The surface energy and density of states near the Fermi level of films that contain silicon

Here we turn to 10 films that contain silicon, whose surface energy and density of states near the Fermi level were calculated with r2SCAN. All calculations were made in VASP 6.6.1, and the table below sets out the results.

| crystal | crystal structure | film | surface energy (J/m²) | DOS within 0.2 eV of the Fermi level (states/eV per atom) |
|---|---|---|---|---|
| PdPtSi2(010) | P2_1/m | 7.1 Å | 1.5 | 0.336 |
| NiPtSi2(110) | P4mm | 6.9 Å | 0.8 | 0.241 |
| ThOs2Si2(100) | I4/mmm | 6.3 Å | 2.5 | 0.808 |
| PtSi(100) | Pnma | 13.9 Å | 1.6 | 0.260 |
| TiNiSi4(101) | P4/mmm | 12.6 Å | 1.5 | 0.444 |
| CoSi2(111) | fluorite | 15.3 Å | 1.7 | 0.448 |
| TiTaSi4(100) | Amm2 | 3.5 Å | 2.1 | 0.731 |
| ThCoSi3(100) | I4mm | 8.3 Å | 1.4 | 0.349 |
| VMo4Si2Ge(101) | I4/mcm | 6.5 Å | 2.2 | 0.704 |
| ZrHfCo4Si4(010) | C2/m | 5.5 Å | 2.8 | 0.925 |

Crystals with a higher density of states near the Fermi level tend to have a higher surface energy as well, though the rule is not without exceptions. ThCoSi3(100) is an exception: its density of states near the Fermi level is higher than that of PtSi(100) (0.349 states/eV per atom against 0.260 states/eV per atom), yet its surface energy is lower, 1.4 J/m² against 1.6 J/m².